For each of 12 crystals that contain gallium, the table gives the minimum optical phonon frequency, linear thermal expansion coefficient at 300 K and Young's modulus as calculated with PET-OMAD-S in UPET.

\begin{tabular}{lrrrr}
\hline
crystal & structure & min. optical phonon at Γ (cm⁻¹) & linear thermal expansion at 300 K (×10⁻⁶/K) & Young's modulus (GPa) \\
\hline
Al2GaAs2P & P3m1 & 56.92 & 4.0 & 97.0 \\
AlGa3P4 & R3m & 60.68 & 4.5 & 112.0 \\
Ga3InP4 & P-4m2 & 60.70 & 5.1 & 98.1 \\
GaIn2Sb3 & I-4m2 & 44.30 & 6.2 & 56.8 \\
Ga2InSb3 & Imm2 & 40.83 & 6.2 & 58.1 \\
Ga2InSbAs2 & I-4m2 & 54.90 & 6.6 & 72.2 \\
GaTlAsP & R3m & 41.45 & 6.6 & 76.5 \\
Ga3As2N & I-4m2 & 65.96 & 8.8 & 117.7 \\
ScAlGaN3 & P3m1 & 140.64 & 8.9 & 350.4 \\
ScGaN2 & R-3m & 147.01 & 9.1 & 254.7 \\
HfGaNi2 & Heusler & 118.51 & 14.1 & 100.4 \\
LiGaTe2 & I-42d & 42.22 & 16.7 & 30.4 \\
\hline
\end{tabular}

Where the minimum optical phonon frequency is higher, the Young's modulus is mostly higher too. GaIn2Sb3 does not follow this: its minimum optical phonon frequency is higher than that of GaTlAsP (44.30 cm⁻¹ against 41.45 cm⁻¹), yet its Young's modulus is lower (56.8 GPa against 76.5 GPa). LiGaTe2 and Ga2InSb3 likewise do not follow the tendency. With 42.22 cm⁻¹ against 40.83 cm⁻¹, LiGaTe2 has the higher minimum optical phonon frequency, while its Young's modulus, 30.4 GPa, is lower than the 58.1 GPa of Ga2InSb3. The Young's modulus is highest for ScAlGaN3 (350.4 GPa) and lowest for LiGaTe2 (30.4 GPa). Calculations of this kind do not show whether all of these crystals can be made, and some of them exist only on paper.